For 11 crystals of the Cu3Au type, the mean nearest-neighbour distance and elastic constant C44 were calculated with PET-MAD-S 1.6, using UPET 0.3.1. The results are gathered in the table below. The mean atomic mass in the table is not a result of the calculations. It follows directly from the formula.

```
crystal  mean nearest-neighbour distance (Å)  mean atomic mass (u)  C44 (GPa)
NaPb3                                   3.46                 161.1      15.25
YSn3                                    3.32                 111.3      20.59
ZrCd3                                   3.10                 107.1      48.05
Ag3Sb                                   3.01                 111.3      21.64
Cd3Pd                                   2.98                 110.9      31.33
InPt3                                   2.84                 175.0      78.15
Al3Ag                                   2.83                  47.2      32.48
GaPt3                                   2.76                 163.7      85.45
AlPt3                                   2.76                 153.1     111.73
InCu3                                   2.69                  76.4      67.89
Cu3Pt                                   2.61                  96.4     100.92
```

Crystals with a larger mean nearest-neighbour distance tend to have a lower elastic constant C44. The tendency is not without exceptions. Compare ZrCd3 with Cd3Pd: the mean nearest-neighbour distance of ZrCd3, 3.10 Å, is larger than the 2.98 Å of Cd3Pd, and yet the elastic constant C44 of ZrCd3, 48.05 GPa, is higher than that of Cd3Pd, 31.33 GPa. The series AlPt3 111.73 GPa, GaPt3 85.45 GPa, InPt3 78.15 GPa differs in a single element, taken further down the same group each time. Along it the elastic constant C44 drops at every step.